**Volume per atom and density of crystals that contain antimony**

For 14 crystals that contain antimony, r2SCAN calculations in VASP yield the volume per atom and density shown in the table.

| crystal | volume per atom (Å³) | density (g/cm³) |
|---|---|---|
| Ga4SbAs3 (P3m1) | 24.265 | 5.35 |
| InSb2 (P6/mmm) | 27.917 | 7.10 |
| CaSb2 (Cmcm) | 28.779 | 5.45 |
| AlInSbP (Pm) | 27.318 | 4.48 |
| BSb (R-3m) | 18.560 | 5.93 |
| Al3Sb2N (Imm2) | 21.193 | 4.42 |
| HfCoSb (half-Heusler) | 20.199 | 9.84 |
| Ga2In2SbAs3 (P3m1) | 27.229 | 5.46 |
| Zn2Sn2SbAs3 (C2) | 26.782 | 5.54 |
| Al2Ga3Sb4As (Cm) | 27.757 | 4.94 |
| Al2B2SbP3 (Amm2) | 17.656 | 3.41 |
| K2CuSbBr6 (Fm-3m) | 31.635 | 3.90 |
| Al4Sb3As (Pm-3m) | 22.291 | 5.10 |
| InAlSb2 (Cm) | 25.567 | 6.26 |

The volume per atom gives no useful indication of the density here. Mean atomic mass divided by volume per atom gives the density. A factor of 1.6605 turns u per Å³ into g/cm³. K2CuSbBr6 has the largest volume per atom in the table, at 31.635 Å³, and Al2B2SbP3 the smallest, at 17.656 Å³.